For 11 crystals of four elements, we calculated the minimum direct gap and effective electron mass with PBEsol, using SIESTA, and collect the results here. The structures had been relaxed beforehand with r2SCAN.

```
crystal      structure  minimum direct gap (eV)  electron mass (mₑ)
Sc3AlB2N6           Cm                      2.3                1.58
CsScTl2F6         I4/m                      4.1                0.53
Sc2AlIn3N6        C2/m                      2.0                0.21
NaP3H2O9           P-1                      5.6                0.58
YAl2Ga3N6        P-4m2                      1.7                0.26
ZrTiGe2O6         Pmm2                      2.1                0.47
ZrAl2PbO6       P4/mmm                      2.6                0.68
CaAl2SnO6          R32                      1.2                0.29
LaYIn2O6          P3m1                      1.6                0.31
Al2Ga4As3P3       P3m1                      1.1                0.18
MgZn7Se2S6        P3m1                      1.7                0.16
```

- In this set, the effective electron mass is largest for Sc3AlB2N6 (1.58 mₑ) and smallest for MgZn7Se2S6 (0.16 mₑ).
- Looking across the table, effective electron mass and minimum direct gap mostly move together, a larger effective electron mass usually meaning a larger minimum direct gap.
- Despite an effective electron mass of 0.31 mₑ, larger than the 0.21 mₑ of Sc2AlIn3N6, LaYIn2O6 has a minimum direct gap of 1.6 eV, which is smaller than the 2.0 eV of Sc2AlIn3N6.
- Mean effective electron mass: 0.77 mₑ for the 3 crystals that contain scandium, 0.37 mₑ for the others.